### Maximum gap near the Fermi level and distance to the site's neighbours of silicon-doped crystals

Here are 8 silicon-doped crystals with their maximum gap near the Fermi level and distance to the site's neighbours, all calculated with LDA in Quantum ESPRESSO 7.5.

\begin{tabular}{lrrrr}
\hline
crystal & crystal structure & defect & max. gap near the Fermi level (eV) & mean distance to neighbours (Å) \\
\hline
ScGaN2 & R-3m & Si-doped, cell of 28 atoms & 0.305 & 2.488 \\
AlCuSe2 & I-42d & Si-doped, cell of 32 atoms & 0.565 & 2.438 \\
ScAlN2 & R3m & Si-doped, cell of 28 atoms & 1.159 & 2.423 \\
Al4Ga2As5P & P3m1 & Si-doped, cell of 36 atoms & 0.655 & 2.395 \\
Ga5As4P & I-4 & Si-doped, cell of 30 atoms & 0.676 & 2.378 \\
Ga5As3P2 & I-4m2 & Si-doped, cell of 30 atoms & 0.923 & 2.366 \\
GaInN2 & P3m1 & Si-doped, cell of 36 atoms & 0.735 & 1.773 \\
C & – & Si-doped, sheet, cell of 32 atoms & 0.208 & 1.701 \\
\hline
\end{tabular}

The distance to the site's neighbours ranges from 1.701 Å for Si-doped C up to 2.488 Å for Si-doped ScGaN2. In this table, the maximum gap near the Fermi level does not follow the distance to the site's neighbours in any clear way. Averaged over the crystals that contain aluminium, 3 in all, the distance to the site's neighbours is 2.419 Å. For the rest it is 2.141 Å. The distance to the site's neighbours hardly separates Si-doped ScAlN2 (2.423 Å) from Si-doped Al4Ga2As5P (2.395 Å), while the maximum gap near the Fermi level does: 1.159 eV for Si-doped ScAlN2, 0.655 eV for Si-doped Al4Ga2As5P.